**The minimum direct gap and volume per atom of crystals of three elements**

Below you will find 12 crystals of three elements. Their minimum direct gap and volume per atom were calculated with PBE, and VASP was the program used.

| crystal | minimum direct gap (eV) | volume per atom (Å³) |
|---|---|---|
| GaAsO4 (P3_121) | 3.1 | 14.67 |
| SrTiO3 (P4/mbm) | 1.9 | 12.24 |
| ScAgO2 (R3m) | 1.8 | 13.56 |
| YScO3 (Pmm2) | 1.7 | 14.27 |
| Zn5SeS4 (R3m) | 1.5 | 20.85 |
| WMoO6 (P2_1) | 1.3 | 14.40 |
| Sc2GeS4 (I-4m2) | 1.0 | 20.83 |
| Mn2SeS (R-3m) | 0.9 | 18.13 |
| Y2GeTe4 (I-4m2) | 0.7 | 32.69 |
| HfTiSe4 (P2_1/m) | 0.3 | 22.21 |
| SrZn2As2 (P-3m1) | 0.2 | 23.03 |
| AlIn5N6 (R3) | 0.2 | 15.02 |

- As a general pattern, the volume per atom tends to be smaller where the minimum direct gap is larger. Some crystals may not follow it.
- Not every pair follows it. Compare Zn5SeS4 and AlIn5N6: the minimum direct gap of Zn5SeS4 is 1.5 eV, that of AlIn5N6 is 0.2 eV, but for the volume per atom we find 20.85 Å³ for Zn5SeS4 and 15.02 Å³ for AlIn5N6, so the volume per atom of Zn5SeS4 is larger.
- Splitting the table into two groups helps. Those that contain oxygen, 5 crystals in all, average 13.83 Å³ in volume per atom, compared with 21.82 Å³ for the rest.